Calculated surface energy and work function of films with (10-10) faces

Using GPAW 26.7.0, the surface energy and work function were calculated at the PBEsol level for 14 films with (10-10) faces, and the values are summarised in the following table.

| crystal | crystal structure | film | surface energy (J/m²) | work function (eV) |
|---|---|---|---|---|
| FeCo(10-10) | R-3m | 3.6 Å | 2.76 | 4.666 |
| VP(10-10) | NiAs type | 5.3 Å | 1.87 | 4.923 |
| CrFeTe2(10-10) | P-3m1 | 3.5 Å | 0.74 | 4.510 |
| V2C(10-10) | CdI2 type | 12.4 Å | 3.55 | 3.293 |
| ZnGa2Ni(10-10) | P-3m1 | 10.0 Å | 1.07 | 4.164 |
| Al2Cu(10-10) | P-3m1 | 7.4 Å | 1.16 | 4.146 |
| RhTe2(10-10) | CdI2 type | 16.9 Å | 0.79 | 4.632 |
| ScTe(10-10) | NiAs type | 3.5 Å | 0.78 | 3.772 |
| AlNi(10-10) | R-3m | 4.7 Å | 1.71 | 4.410 |
| AlIr2Si2(10-10) | P-3m1 | 7.1 Å | 2.04 | 4.847 |
| Nb2N3(10-10) | P-3m1 | 7.8 Å | 2.26 | 3.713 |
| CoPt(10-10) | R-3m | 3.8 Å | 2.29 | 5.118 |
| Hf3Sb2S3(10-10) | P-62m | 6.3 Å | 1.46 | 3.610 |
| CuO(10-10) | wurtzite | 5.3 Å | 0.51 | 5.669 |

CuO(10-10) shows the largest work function (5.669 eV) and V2C(10-10) the smallest (3.293 eV). The work function gives no useful indication of the surface energy for the crystals listed here. Although their work functions are nearly equal, at 4.666 eV for FeCo(10-10) and 4.632 eV for RhTe2(10-10), the two crystals differ markedly in surface energy: 2.76 J/m² against 0.79 J/m².